For 16 crystals that contain silicon, the table lists formation energy, minimum optical phonon frequency and volume per atom. These are calculated values, obtained with PBEsol in VASP 6.6.1.

| crystal | formation energy (eV/atom) | min. optical phonon at Γ (cm⁻¹) | volume per atom (Å³) |
|---|---|---|---|
| RuSi2 (fluorite) | −0.30 | 267.1 | 14.860 |
| CoRuSi (half-Heusler) | −0.06 | 244.2 | 13.384 |
| CrSi2 (P6_222) | −0.47 | 205.3 | 11.588 |
| Si3N4 (P6_3/m) | −1.26 | 174.0 | 10.476 |
| TiNbSi (P-62m) | −0.73 | 148.8 | 15.500 |
| BaSiO3 (Amm2) | −2.78 | 124.4 | 13.151 |
| MgSi2B2 (Pnnm) | 0.15 | 123.9 | 13.573 |
| HfCo2Si (P4/mmm) | −0.53 | 121.5 | 12.465 |
| CoNiSi2 (P4/mmm) | −0.47 | 119.8 | 10.657 |
| NaAlSi (P4/nmm) | −0.09 | 108.3 | 20.535 |
| TiPdSi2 (Pmmm) | −0.61 | 88.7 | 13.827 |
| Si11Sn (P-4m2) | 0.05 | 63.6 | 21.090 |
| CdSiAsP (I2_12_12_1) | −0.14 | 51.2 | 22.297 |
| SiGe7 (P3m1) | 0.01 | 42.2 | 22.368 |
| HfSiGe2 (P-4m2) | 0.40 | −37.0 | 24.215 |
| Si2GeSnO8 (I-4m2) | −2.06 | −64.9 | 10.011 |

Of all the crystals here, HfSiGe2 has the highest formation energy (0.40 eV/atom) and BaSiO3 the lowest (−2.78 eV/atom). The table suggests that the volume per atom tends to be larger in crystals whose formation energy is higher, at least as a rule. The trend breaks down for MgSi2B2 and CdSiAsP. Although MgSi2B2 has the higher formation energy of the two (0.15 eV/atom and −0.14 eV/atom), its volume per atom is smaller than that of CdSiAsP (13.573 Å³ and 22.297 Å³). In the table, a negative phonon frequency stands for an imaginary one, which means the structure isn't stable in this form.